## A survey of crystals of three elements by calculated net spin moment per atom and elastic constant C12

The table below collects the calculated net spin moment per atom and elastic constant C12 of 7 crystals of three elements, obtained with PBEsol in VASP 6.6.1.

```json
[
  {"crystal": "Sr3NiO4 (Pm-3m)", "net moment per atom (μB)": 0.25, "C12 (GPa)": 58},
  {"crystal": "MnPdSb (half-Heusler)", "net moment per atom (μB)": 1.34, "C12 (GPa)": 102},
  {"crystal": "LiFePt2 (P4/mmm)", "net moment per atom (μB)": 0.95, "C12 (GPa)": 139},
  {"crystal": "CoCu2Ag (P-6m2)", "net moment per atom (μB)": 0.42, "C12 (GPa)": 147},
  {"crystal": "VWSi (half-Heusler)", "net moment per atom (μB)": 0.32, "C12 (GPa)": 163},
  {"crystal": "TiMnRh2 (Heusler)", "net moment per atom (μB)": 1.20, "C12 (GPa)": 170},
  {"crystal": "LiVO2 (P4/mmm)", "net moment per atom (μB)": 0.30, "C12 (GPa)": 216}
]
```

No clear connection between the elastic constant C12 and the net spin moment per atom appears in these data.